## Density of states near the Fermi level, volume per atom and density computed for crystals that contain germanium

The table lists density of states near the Fermi level, volume per atom and density for 8 crystals that contain germanium, calculated with rMS-RPBEl in VASP.

| crystal | DOS within 0.2 eV of the Fermi level (states/eV per atom) | volume per atom (Å³) | density (g/cm³) |
|---|---|---|---|
| SrCuAuGe2 (I-4m2) | 0.314 | 20.16 | 8.13 |
| Cu2Ge (antifluorite) | 0.374 | 14.83 | 7.46 |
| GeSn3 (I-42d) | 0.505 | 25.24 | 7.05 |
| GeSn2 (fluorite) | 0.404 | 27.48 | 6.25 |
| HgGeH6 (Fm-3m) | 0.130 | 12.21 | 4.75 |
| Be2Ge (antifluorite) | 0.090 | 13.05 | 3.84 |
| Si4GeC3 (P-43m) | 0.139 | 12.83 | 3.58 |
| ZnGeH6 (R-3) | 0.117 | 10.46 | 2.86 |

Volume per atom ranges from 10.46 Å³ for ZnGeH6 to 27.48 Å³ for GeSn2. The data show a tendency for a higher density of states near the Fermi level to go with a larger volume per atom. The tendency does not hold for HgGeH6 compared with Be2Ge. Although the density of states near the Fermi level of HgGeH6 is higher (0.130 states/eV per atom against 0.090 states/eV per atom), its volume per atom, 12.21 Å³, is smaller than the 13.05 Å³ of Be2Ge.